This table contains 14 crystals of three elements. Their mean nearest-neighbour distance and density were computed in the unnamed plane-wave code with PBEsol. Unlike the other columns, the mean atomic mass follows directly from the formula.

| crystal | structure | mean nearest-neighbour distance (Å) | mean atomic mass (u) | density (g/cm³) |
|---|---|---|---|---|
| AlBP2 | C2/m | 2.006 | 24.93 | 2.7 |
| MgMoF6 | R-3 | 1.954 | 29.28 | 3.2 |
| ZrMnF6 | Fm-3m | 2.021 | 32.52 | 3.1 |
| YAlO3 | Pnma | 1.970 | 32.78 | 5.4 |
| CaCd3F8 | Pm-3m | 2.336 | 44.11 | 5.6 |
| In2CuO4 | spinel | 2.059 | 51.03 | 6.7 |
| Y4S5O | P2_12_12 | 2.477 | 53.19 | 4.1 |
| Al2CuAg | Pmmm | 2.626 | 56.34 | 6.4 |
| Ti3NbMn4 | Pmmm | 2.547 | 57.03 | 7.3 |
| Fe4CoNi3 | R3m | 2.465 | 57.30 | 8.8 |
| CaBi2O6 | Pmn2_1 | 2.124 | 61.56 | 7.1 |
| Co2Pt3Si10 | I4/mmm | 2.383 | 65.60 | 7.5 |
| Si2Ge3Sn3 | Fmm2 | 2.504 | 78.77 | 5.0 |
| LaNdS2 | P4/mmm | 2.873 | 86.82 | 6.1 |

A tendency is seen for the mean nearest-neighbour distance to rise with the mean atomic mass: a higher mean atomic mass mostly goes with a larger mean nearest-neighbour distance. This tendency is not followed by CaBi2O6 and Y4S5O. Although CaBi2O6 has the higher mean atomic mass (61.56 u, compared with 53.19 u for Y4S5O), its mean nearest-neighbour distance of 2.124 Å is smaller than the 2.477 Å of Y4S5O. Of all entries, LaNdS2 has the largest mean nearest-neighbour distance, at 2.873 Å, while MgMoF6 has the smallest, at 1.954 Å.